The density and volume per atom of 16 crystals that contain aluminium were calculated with PBE in Quantum ESPRESSO and are tabulated below. Mean atomic masses derive from the formulas, not from the calculations. With PBE, volumes usually come out slightly too large and densities correspondingly slightly too low.

```
crystal             density (g/cm³)  mean atomic mass (u)  volume per atom (Å³)
GaAlP2 (Pmn2_1)                 3.2                 39.66                  20.9
ScAlAsP (Pmn2_1)                3.2                 44.46                  23.0
Al7Sb4P3 (C2)                   3.6                 54.92                  25.7
Al2Cu (P4/mmm)                  4.0                 39.17                  16.3
Al3GaBAs5 (R3m)                 4.0                 53.61                  22.0
ZrAl2 (P6_3/mmc)                4.5                 48.40                  17.7
ScAlGa2O6 (Cm)                  4.6                 30.74                  11.1
Al5Hg (P2/m)                    5.2                 55.92                  18.0
AlGa2In3Sb6 (P31m)              5.2                103.45                  33.1
AlTlH4 (I4/mcm)                 5.4                 39.23                  12.2
TiTa2NbAl12 (Pmmm)              5.4                 51.65                  15.9
NbV2Al (Ama2)                   6.1                 55.44                  15.1
AlIn3O6 (Cm)                    6.1                 46.74                  12.7
Nb4AlC3 (P6_3/mmc)              6.9                 54.33                  13.0
Nb3AlN4 (P-6m2)                 7.1                 45.22                  10.5
AlAgPt2Mo12 (P2/m)             11.1                104.78                  15.7
```

In most cases the volume per atom is smaller where the density is higher. The tendency does not hold for AlAgPt2Mo12 and ScAlGa2O6: the density of AlAgPt2Mo12 is higher (11.1 g/cm³ against 4.6 g/cm³), while its volume per atom is larger (15.7 Å³ against 11.1 Å³).

That AlAgPt2Mo12 is denser than ScAlGa2O6 while having the larger volume per atom follows from its mean atomic mass, 104.78 u against 30.74 u. The mean volume per atom is 23.2 Å³ for the 3 crystals that contain phosphorus and 16.4 Å³ for the remainder.